For 7 crystals of space group P2_1/m that contain oxygen, the effective electron mass, Poisson's ratio and lattice parameter c were calculated with PBEsol using VASP 6.6.1, and the table gives the results.

```
crystal	electron mass (mₑ)	Poisson's ratio	c (Å)
MgZnCdO3	0.196	0.3296	7.60
TiSnO3	3.558	0.2423	6.69
NaClO3	2.407	0.3743	6.46
LuScO3	1.157	0.3561	6.34
LuYO3	0.878	0.3592	6.22
NaHO	0.464	0.2877	5.64
Li2H4BrClO2	0.413	0.2619	5.53
```

No clear link between the Poisson's ratio and the effective electron mass appears in these data. At 0.3743, the Poisson's ratio of NaClO3 is the highest in the set, and at 0.2423, that of TiSnO3 is the lowest.